This table holds calculated formation energy and mean nearest-neighbour distance for 8 crystals that contain magnesium. The method was r2SCAN, run in the unnamed code.

```
crystal,structure,formation energy (eV/atom),mean nearest-neighbour distance (Å)
Mg2CdHg2Te5,C222_1,-0.61,2.815
MgZn3O4,P4/mmm,-1.89,2.119
Mg2SiGeSn2O10,Cm,-2.20,1.889
Mg4ClF7,Pm,-3.49,2.034
Mg2ZrHfO6,P4/mmm,-2.75,2.196
MgHfN2,I4_1/amd,-1.68,2.197
MgZnCdO3,Cm,-1.85,2.004
MgZn3Bi2S,P4/mmm,0.10,2.736
```

Mg2CdHg2Te5 has the largest mean nearest-neighbour distance in the table, at 2.815 Å. Mg2SiGeSn2O10 has the smallest mean nearest-neighbour distance, at 1.889 Å. Here formation energy and mean nearest-neighbour distance mostly rise together. A higher formation energy usually comes with a larger mean nearest-neighbour distance. MgZnCdO3 and Mg2ZrHfO6 break the pattern. With -1.85 eV/atom against -2.75 eV/atom, MgZnCdO3 has the higher formation energy. Its mean nearest-neighbour distance of 2.004 Å is smaller than the 2.196 Å of Mg2ZrHfO6. Another counter-example is Mg2SiGeSn2O10 compared with Mg4ClF7. The higher formation energy belongs to Mg2SiGeSn2O10, with -2.20 eV/atom against -3.49 eV/atom. Even so, Mg2SiGeSn2O10 has a mean nearest-neighbour distance of 1.889 Å, which is smaller than the 2.034 Å of Mg4ClF7.